# Crystals of two elements compared by degree of spin polarisation near the Fermi level and longitudinal speed of sound

For 8 crystals of two elements, we calculated the degree of spin polarisation near the Fermi level and longitudinal speed of sound with PBEsol in the unnamed code, and the results are listed in the table.

| crystal | degree of spin polarisation (%) | longitudinal speed of sound (km/s) |
|---|---|---|
| Al2Co (CdI2 type) | 3.38 | 6.7 |
| ZrFe2 (cubic Laves) | 14.93 | 5.8 |
| AgRu3 (Cu3Au type) | 17.60 | 5.9 |
| ScCo2 (cubic Laves) | 26.99 | 5.0 |
| VCo2 (Immm) | 36.42 | 6.5 |
| GdP (rock salt) | 37.21 | 4.9 |
| Fe3Au (Cu3Au type) | 66.38 | 5.1 |
| VAu2 (Immm) | 70.08 | 3.9 |

Here degree of spin polarisation near the Fermi level and longitudinal speed of sound tend to go in opposite directions: where the degree of spin polarisation near the Fermi level is higher, the longitudinal speed of sound is mostly lower. VCo2 and ZrFe2 run against this: VCo2 has the higher degree of spin polarisation near the Fermi level (36.42 % against 14.93 %), yet its longitudinal speed of sound is higher (6.5 km/s against 5.8 km/s). The highest longitudinal speed of sound in the table belongs to Al2Co, at 6.7 km/s, and the lowest to VAu2, at 3.9 km/s.